The table below lists the band gap on the k-point mesh, net spin moment per atom and formation energy I have calculated so far for 7 crystals of space group Cmcm that contain fluorine, using PBE+U in VASP. Zero stands for any gap under 0.1 eV. Unlike the other columns, the mean atomic mass needs no calculation beyond the formula.

```
crystal   gap on the k-point mesh (eV)  net moment per atom (μB)  mean atomic mass (u)  formation energy (eV/atom)
Cs2VF5                             2.5                      0.25                  51.5                      −3.133
NiSnSbF7                           0.0                      0.19                  43.2                      −2.138
K2VF6                              2.1                      0.11                  27.0                      −3.173
RbMgCrF7                           2.1                      0.20                  29.5                      −3.087
EuHfTlF7                           1.4                      0.70                  66.8                      −3.785
CsTiCoF7                           2.5                      0.30                  37.3                      −3.179
NaFeF3                             3.4                      0.00                  27.2                      −2.748
```

- I see a general tendency for a higher mean atomic mass to go with a larger net spin moment per atom.
- I note an exception in Cs2VF5 compared with CsTiCoF7: its mean atomic mass is higher (51.5 u versus 37.3 u), while its net spin moment per atom is smaller (0.25 μB versus 0.30 μB).
- EuHfTlF7 comes out with the largest net spin moment per atom in the table, 0.70 μB, while the smallest net spin moment per atom, 0.00 μB, belongs to NaFeF3.

These results do not establish that all of the crystals can be made. Some of them exist so far only on paper.